**Band gap and net spin moment per atom of crystals that contain chlorine from calculation**

We calculated the band gap and net spin moment per atom of 12 crystals that contain chlorine with HSE06 as implemented in the unnamed plane-wave code, and the table that follows reports the values obtained. The structures used here were not relaxed in the present calculations but had previously been relaxed with rVV10. The mean atomic mass listed for each crystal follows from its formula alone and does not come from the calculations.

| crystal | band gap (eV) | mean atomic mass (u) | net moment per atom (μB) |
|---|---|---|---|
| CrAlCl2O2 (Pmm2) | 3.612 | 30.31 | 0.5 |
| MnCrAl2Cl4O4 (Fmm2) | 1.828 | 30.56 | 0.6 |
| VCl3 (R-3) | 0.000 | 39.32 | 0.0 |
| CrCl3 (R-3) | 3.789 | 39.59 | 0.8 |
| MnCl3 (P3_212) | 1.532 | 40.32 | 1.0 |
| TiGaCl6 (R3) | 2.101 | 41.29 | 0.1 |
| NiCl2 (R-3m) | 4.102 | 43.20 | 0.7 |
| CoCl2 (CdI2 type) | 4.176 | 43.28 | 1.0 |
| CoCl2 (R-3m) | 4.174 | 43.28 | 1.0 |
| TiPbCl6 (Pmma) | 0.000 | 58.47 | 0.1 |
| Mg2FeBr5Cl (P3m1) | 0.000 | 59.94 | 0.4 |
| Cd2FeBr5Cl (P3m1) | 0.000 | 79.52 | 0.4 |

The band gap and the net spin moment per atom broadly rise together: crystals whose band gap is larger usually also have a larger net spin moment per atom. Not all crystals follow the trend, as CrAlCl2O2 and MnCl3 show. The band gap is larger for CrAlCl2O2 (3.612 eV versus 1.532 eV), but the net spin moment per atom of CrAlCl2O2, 0.5 μB, is smaller than that of MnCl3, 1.0 μB.